The entries in the table are the density and volume per atom of 11 crystals of three elements, computed with HSE06 in the unnamed plane-wave code. The mean atomic mass is simply obtained from the formula, whereas the other values come from the calculations.

```
crystal,density (g/cm³),volume per atom (Å³),mean atomic mass (u)
V2Ir3Ru3 (R-3m),15.22,13.4,123
TaNbGe (I4/mmm),11.16,17.2,115
InAuPd (half-Heusler),11.04,21.0,139
Al2PtRu (P4/mmm),10.77,13.5,88
ZrTaC2 (P-3m1),10.35,11.9,74
PbTiO3 (R3m),8.06,12.5,61
Pb2Se3S (Fmm2),7.20,26.3,114
AlIn3Se4 (Pm-3m),5.96,23.9,86
TiSn3O8 (C222),5.65,13.0,44
ZnSiO3 (R3c),5.62,8.4,28
Ca2Ni2O5 (P4/mmm),4.68,10.9,31
```

Crystals with a higher mean atomic mass tend to have a larger volume per atom as well, although the trend is not without exceptions. The trend does not hold for V2Ir3Ru3 and AlIn3Se4. With 123 u, V2Ir3Ru3 has the higher mean atomic mass (against 86 u for AlIn3Se4), but its volume per atom is smaller: 13.4 Å³ against 23.9 Å³.